### Density and formation energy of crystals that contain nickel from calculation

For this numerical experiment the density and formation energy of 9 crystals that contain nickel were calculated with PBEsol, using VASP 6.6.1, and the results are collected in the following table.

```
crystal     structure  density (g/cm³)  formation energy (eV/atom)
LaNiAsO        P4/nmm              7.1                     -1.9424
TiNiSi2        Pmn2_1              5.3                     -0.6388
VNi3             Pmmn              8.8                     -0.2654
NiSb2            Pnnm              8.1                     -0.2424
VNi4Mo           Pmmn              9.2                     -0.1925
Ni3PtSiPb        P3m1             11.9                     -0.1804
Fe4CoNi3         P4mm              8.8                      0.0191
Co3Ni7PdPt       Pmmm             10.9                      0.0383
CoNiMo           I4mm              9.9                      0.0504
```

At the upper end of the formation energy values stands CoNiMo with 0.0504 eV/atom, and at the lower end stands LaNiAsO with -1.9424 eV/atom. As a rule, though not without exceptions, the crystals with a higher formation energy are also those with a higher density. One pair that departs from this trend is CoNiMo and Ni3PtSiPb. Although the formation energy of CoNiMo is higher (0.0504 eV/atom compared with -0.1804 eV/atom), its density of 9.9 g/cm³ is lower than the 11.9 g/cm³ found for Ni3PtSiPb. The 3 crystals that contain cobalt have a mean formation energy of 0.0359 eV/atom, while the remaining crystals average -0.5770 eV/atom.